# Films that contain zinc: surface energy and mean nearest-neighbour distance

Calculations with MACE-MPA-0+D3(BJ) in MACE 0.3.16 supply the surface energy and mean nearest-neighbour distance of 8 films that contain zinc, which the following table sets side by side.

```
crystal             crystal structure    film  surface energy (J/m²)  mean nearest-neighbour distance (Å)
ZnSe(110)                 zinc blende   6.1 Å                   0.57                                 2.42
MgZnSeS(11-20)                   P3m1  10.1 Å                   0.53                                 2.38
Zn3Cd2Se2S3(11-20)                R3m   4.0 Å                   0.45                                 2.34
ZnO(110)                    rock salt   9.2 Å                   1.82                                 2.08
Mg2Zn3O5(100)                    C2/m   3.4 Å                   1.25                                 2.00
MgZnCdO3(11-20)                  P3m1   8.4 Å                   1.15                                 1.98
Mg2ZnCdO4(11-20)                  R3m   4.7 Å                   1.80                                 1.97
MgZnO2(10-10)                    R-3m   4.3 Å                   2.30                                 1.92
```

Between MgZnO2(10-10), at 1.92 Å, and ZnSe(110), at 2.42 Å, lie the mean nearest-neighbour distances of all the other crystals. Where the mean nearest-neighbour distance is larger, the surface energy tends to be lower. The trend does not hold for ZnSe(110) and Zn3Cd2Se2S3(11-20). The mean nearest-neighbour distance of ZnSe(110) (2.42 Å) exceeds that of Zn3Cd2Se2S3(11-20) (2.34 Å), while the surface energy of ZnSe(110) (0.57 J/m²) is higher than the 0.45 J/m² of Zn3Cd2Se2S3(11-20).